Mean nearest-neighbour distance, formation energy and density calculated for crystals that contain tin

Calculations with PBEsol in the unnamed code provided the mean nearest-neighbour distance, formation energy and density of the 19 crystals that contain tin listed here. Only the chemical formula is needed for the mean atomic mass, so it is not a result of the calculations.

```
crystal              mean atomic mass (u)  mean nearest-neighbour distance (Å)  formation energy (eV/atom)  density (g/cm³)
Sn2Pb (P2)                          148.2                                 3.06                      0.0239            8.678
MgSn2Bi2 (R-3m)                     135.9                                 3.05                     -0.0377            7.706
Ge2SnPbSe4 (P4/mmm)                  98.4                                 2.91                     -0.3037            6.604
Ag4Au4Sn (Imm2)                     148.7                                 2.87                     -0.0639           14.169
Ag3Au3Sn2 (R-3m)                    144.0                                 2.85                     -0.0326           12.884
CuAg2Sn (Pmm2)                       99.5                                 2.82                      0.0159            9.825
Rh7Sn (Fm-3m)                       104.9                                 2.71                     -0.1349           12.314
CaCu2Sn2 (Cmcm)                      80.9                                 2.71                     -0.3091            6.433
Cu2AuSn3 (C2/m)                     113.4                                 2.63                     -0.1191            9.563
MnCoSn2 (Imm2)                       87.8                                 2.59                     -0.0901            8.466
Co2CuAgSn4 (P2/m)                    95.5                                 2.56                     -0.0431            8.705
MnCu4Sn (R3m)                        71.3                                 2.56                      0.0537            8.786
Cd2Sn2AsP3 (C2)                      78.8                                 2.54                     -0.0916            5.083
SiGe3Sn4 (Pm)                        90.1                                 2.53                      0.0486            5.323
Co3Cu3Sn2 (R-3m)                     75.6                                 2.52                      0.0923            9.576
NiSn (Pnma)                          88.7                                 2.52                     -0.2505            9.079
Si2Ge4SnPb (I-4)                     84.1                                 2.47                      0.1066            5.565
BaZr2SnO6 (I-42m)                    53.4                                 2.21                     -2.9049            6.293
Si2SnC3 (Cmc2_1)                     35.2                                 1.93                      0.0854            4.903
```

In this set, BaZr2SnO6 has the lowest formation energy, -2.9049 eV/atom, and Si2Ge4SnPb the highest, 0.1066 eV/atom. For these crystals, the formation energy and the mean nearest-neighbour distance appear unrelated.

These calculations do not show whether all of these crystals can be made, and some exist only on paper.